Using rev-vdW-DF2 as implemented in VASP, we computed the net spin moment per atom and mean nearest-neighbour distance of 8 crystals that contain molybdenum. The table below summarizes these values. The column for mean atomic mass is derived from each formula and does not depend on the calculations.

| crystal | mean atomic mass (u) | net moment per atom (μB) | mean nearest-neighbour distance (Å) |
|---|---|---|---|
| VMoP2I2 (P-6m2) | 77.11 | 0.4 | 2.5465 |
| MoBiF (P-6m2) | 107.98 | 0.4 | 2.5901 |
| AgMoP2Se6 (C2) | 73.96 | 0.3 | 2.3365 |
| V2WMoTe8 (P3m1) | 116.87 | 0.1 | 2.7172 |
| VMoTe3Se (P-3m1) | 101.44 | 0.1 | 2.6531 |
| VMoO5 (P4/n) | 32.41 | 0.1 | 1.7352 |
| VWMo2S8 (P-6m2) | 56.93 | 0.1 | 2.3962 |
| ReMoSn2Te8 (P3m1) | 128.36 | 0.0 | 2.8964 |

Of all the entries, ReMoSn2Te8 reaches the largest mean nearest-neighbour distance, 2.8964 Å, whereas VMoO5 shows the smallest, 1.7352 Å. In general, the mean atomic mass is higher where the mean nearest-neighbour distance is larger, although the trend is not strict. An exception is VMoTe3Se: its mean nearest-neighbour distance is larger than that of MoBiF (2.6531 Å against 2.5901 Å), yet its mean atomic mass is lower (101.44 u against 107.98 u).